**Values of density of states near the Fermi level, maximum shift of a host atom, defect formation energy and outward shift of the neighbours across point defects in crystals that contain tungsten**

Using the unnamed code at the r2SCAN level, we calculated the density of states near the Fermi level, maximum shift of a host atom, defect formation energy and outward shift of the neighbours of 12 point defects in crystals that contain tungsten. The table summarizes the results.

| crystal | crystal structure | defect | DOS within 0.4 eV of the Fermi level (states/eV per atom) | max. shift of a host atom (Å) | defect formation energy (eV) | mean outward shift of neighbours (Å) |
|---|---|---|---|---|---|---|
| WMo7N8 | Pmm2 | Mo vacancy (site 5 of 5), cell of 31 atoms | 0.4 | 0.1 | -0.14 | 0.00 |
| AlW2N | P6_3/mmc | W-on-Al antisite, cell of 32 atoms | 0.6 | 0.1 | 1.42 | 0.00 |
| WMoN2 | P3m1 | Mo vacancy, cell of 35 atoms | 0.5 | 0.3 | 1.31 | 0.06 |
| W2MoSi5Ge | Cm | Si vacancy (next to 1 Mo, 5 Si and 4 W), cell of 26 atoms | 0.4 | 0.1 | 2.87 | 0.00 |
| W3MoSi8 | C2/m | W vacancy (site 1 of 2), cell of 35 atoms | 0.1 | 0.1 | 3.28 | -0.05 |
| WSiC2 | P3m1 | Si-on-W antisite (site 2 of 3), cell of 48 atoms | 0.3 | 0.2 | -0.79 | -0.16 |
| Ta8W | I4/mmm | Ta vacancy (8-fold site), cell of 26 atoms | 1.1 | 0.1 | 3.15 | -0.11 |
| WMoSi4C6 | P3m1 | C vacancy (site 2 of 6), cell of 47 atoms | 0.3 | 0.6 | 2.30 | 0.22 |
| Al2WMo5 | P-4m2 | Mo-on-Al antisite, cell of 32 atoms | 0.5 | 0.0 | 1.91 | 0.01 |
| WMo | Imma | W vacancy, cell of 35 atoms | 0.5 | 0.0 | 3.27 | -0.01 |
| TaNbW2 | P2/m | Nb-on-W antisite, cell of 32 atoms | 0.7 | 0.0 | 0.14 | 0.02 |
| TaWN2 | Pmm2 | Ta vacancy (site 2 of 2), cell of 23 atoms | 0.3 | 0.1 | 0.67 | 0.10 |

Among these crystals, the outward shift of the neighbours of the C vacancy in WMoSi4C6 is largest, at 0.22 Å. That of the Si-on-W antisite in WSiC2 is smallest, at -0.16 Å. The data give no clear link between the defect formation energy and the outward shift of the neighbours. Defect energies are referenced to the pure elements as reservoirs for exchanged atoms, and all defects are neutral.